## Films with (010) faces: band gap and electron affinity

This section reports band gap and electron affinity of 10 films with (010) faces, computed with r2SCAN+D3(BJ) in VASP. All calculations used geometries relaxed beforehand with r2SCAN.

```
crystal          crystal structure              film  band gap (eV)  electron affinity (eV)
Al3SbPN(010)                    Cm             5.4 Å           0.65                   4.528
GaIn2SbAs2(010)               Imm2             6.4 Å           0.48                   4.207
Al5SbAs3P(010)                  Cm             8.1 Å           1.49                   4.105
BiSeI(010)                    Pnma             4.2 Å           2.37                   3.968
AlIn2P3(010)                    Cc             7.0 Å           1.88                   3.712
SiGe3(010)                    Imm2  19.6 Å, H-capped           0.59                   3.703
Na3BiO4(010)                  P2/c            13.4 Å           1.45                   3.529
CaCl2(010)                    Pnnm            13.0 Å           5.92                   2.220
KClO3(010)                  P2_1/m            16.8 Å           5.74                   1.255
NaHO(010)                   P2_1/m            11.8 Å           3.20                   1.109
```

There is a tendency for the electron affinity to be smaller in crystals whose band gap is larger, with some exceptions. Al5SbAs3P(010) and SiGe3(010) do not follow this tendency. Al5SbAs3P(010) has the larger band gap (1.49 eV against 0.59 eV), but its electron affinity (4.105 eV) is larger than that of SiGe3(010) (3.703 eV). The mean electron affinity is 1.964 eV over the 3 crystals that contain oxygen and 3.778 eV over all other entries.